## Calculated Fermi velocities across crystals with the rock-salt structure

Here are 13 crystals with the rock-salt structure with their Fermi velocities. None of these numbers were measured. They come from PBEsol calculations run in FLEUR MaX-R8.1. These calculations start from structures that were already relaxed with r2SCAN. The mean atomic mass is not a calculated result. It follows directly from each formula.

| crystal | mean Fermi velocity (×10⁵ m/s) | mean atomic mass (u) |
|---|---|---|
| BiTe | 11.543 | 168.3 |
| PtSb | 11.387 | 158.4 |
| PtS | 10.433 | 113.6 |
| TaN | 10.136 | 97.5 |
| ZrN | 10.103 | 52.6 |
| ZrS | 7.555 | 61.6 |
| YBi | 7.049 | 148.9 |
| AlP | 6.625 | 29.0 |
| CoP | 4.249 | 45.0 |
| NiO | 3.216 | 37.3 |
| FeO | 3.162 | 35.9 |
| VH | 3.028 | 26.0 |
| CdO | 2.305 | 64.2 |

BiTe has the highest Fermi velocity in the table, at 11.543 ×10⁵ m/s. CdO has the lowest, at 2.305 ×10⁵ m/s. The mean atomic mass and the Fermi velocity tend to rise together. Where the mean atomic mass is higher, the Fermi velocity is usually higher too. The tendency does not hold for CdO and AlP. With 64.2 u against 29.0 u, CdO has the higher mean atomic mass, but with 2.305 ×10⁵ m/s against 6.625 ×10⁵ m/s, its Fermi velocity is lower.